Ionisation energy and band gap of films that contain arsenic

I calculated the ionisation energy and band gap of 14 films that contain arsenic with HSE06@PBE, using GPAW, and the table lists the results. The structures used here had been relaxed beforehand with PBE, not with the method of the calculations themselves.

| crystal | crystal structure | film | ionisation energy (eV) | band gap (eV) |
|---|---|---|---|---|
| LiBeAs(100) | P4/nmm | 9.4 Å | 4.5 | 1.704 |
| Al2Ga2InAs5(010) | Cm | 6.2 Å | 5.5 | 1.014 |
| Na3AsS4(001) | P-42_1c | 10.8 Å | 6.7 | 2.915 |
| AlGaSbAs(010) | Cm | 6.3 Å | 5.4 | 1.155 |
| Cd2As2O7(110) | C2/m | 16.7 Å | 8.6 | 3.348 |
| Ga2InAsP2(100) | Imm2 | 4.0 Å | 5.8 | 2.474 |
| AlGaInAs3(11-20) | P3m1 | 4.2 Å | 5.7 | 2.351 |
| GaAlAs2(11-20) | R3m | 6.1 Å | 5.6 | 0.931 |
| Al4SbAsP2(010) | Cm | 4.1 Å | 6.1 | 2.660 |
| Al5As2P3(100) | Imm2 | 7.9 Å | 6.0 | 2.061 |
| Al5GaAs6(10-10) | P31m | 6.1 Å | 5.8 | 1.552 |
| Al4SbAs3(010) | Cm | 4.1 Å | 5.9 | 2.439 |
| In2AsP(110) | – | 8 Å, As at the surface | 5.3 | 1.644 |
| ZnAs(010) | Pbca | 3.7 Å | 5.1 | 1.700 |

Of the crystals listed, Cd2As2O7(110) has the largest band gap, 3.348 eV, and GaAlAs2(11-20) the smallest, 0.931 eV. Where one crystal has a higher ionisation energy than another, its band gap is usually larger too. The band gap of GaAlAs2(11-20) is smaller than that of LiBeAs(100) (0.931 eV against 1.704 eV), even though GaAlAs2(11-20) has the higher ionisation energy (5.6 eV against 4.5 eV). Among the crystals that contain gallium, 6 in all, the band gap averages 1.580 eV. The remaining crystals average 2.309 eV.